Calculated maximum atomic spin moment and maximum gap near the Fermi level for point defects in crystals that contain lithium

This table records the calculated maximum atomic spin moment and maximum gap near the Fermi level for 9 point defects in crystals that contain lithium. All calculations were done with PBE0 in VASP. The geometries came from an earlier relaxation with r2SCAN.

```
crystal    crystal structure                             defect  max. spin moment of an atom (μB)  max. gap near the Fermi level (eV)
LiC                     Immm       Li vacancy, cell of 31 atoms                             0.104                               4.410
LiCl               rock salt         Mg-doped, cell of 54 atoms                             0.204                               5.702
Li2TaNbO6                 R3         Zn-doped, cell of 40 atoms                             0.222                               4.381
LiBiO3                   R3c         Hf-doped, cell of 40 atoms                             0.222                               1.734
LiSiBO4                  I-4         Sn-doped, cell of 35 atoms                             0.295                               3.924
NaLi3S2                Fd-3m   O interstitial, cell of 25 atoms                             0.362                               3.197
LiBr                wurtzite  Br interstitial, cell of 37 atoms                             0.367                               3.429
Li5NCl2                 R-3m          C-doped, cell of 32 atoms                             0.374                               1.460
Li2MnO3                 C2/m          P-doped, cell of 36 atoms                             3.069                               2.430
```

Across the table, the maximum gap near the Fermi level was generally smaller for crystals whose maximum atomic spin moment was larger. The tendency did not hold for the Br interstitial in LiBr and Hf-doped LiBiO3. Although the maximum atomic spin moment of the Br interstitial in LiBr was larger (0.367 μB, compared with 0.222 μB), its maximum gap near the Fermi level came out larger (3.429 eV, compared with 1.734 eV). For the Br interstitial in LiBr and C-doped Li5NCl2, the maximum atomic spin moment was almost the same (0.367 μB and 0.374 μB), while the maximum gap near the Fermi level was clearly different (3.429 eV and 1.460 eV).